Calculated densities of states near the Fermi level for crystals that contain platinum

For 7 crystals that contain platinum, I give the densities of states near the Fermi level below. These are calculated values, obtained with PBE+SOC as implemented in VASP 6.6.1. I used structures that had already been relaxed with PBEsol. The column for mean atomic mass is derived from each formula, not computed.

```
crystal            mean atomic mass (u)  DOS within 0.2 eV of the Fermi level (states/eV per atom)
NiPtGe2 (Pmc2_1)                   99.8                                                       0.28
PdPtSiGe (Pmn2_1)                 100.6                                                       0.26
HfPtRuSi2 (I-4m2)                 106.2                                                       0.35
Al4Pt3Ir (Pm)                     110.7                                                       0.34
Pt3IrSi4 (Pm)                     111.2                                                       0.24
LiInPtPb (F-43m)                  131.0                                                       0.34
Pt3IrGe4 (Pm)                     133.5                                                       0.30
```

Across this table, knowing the density of states near the Fermi level says little about the mean atomic mass.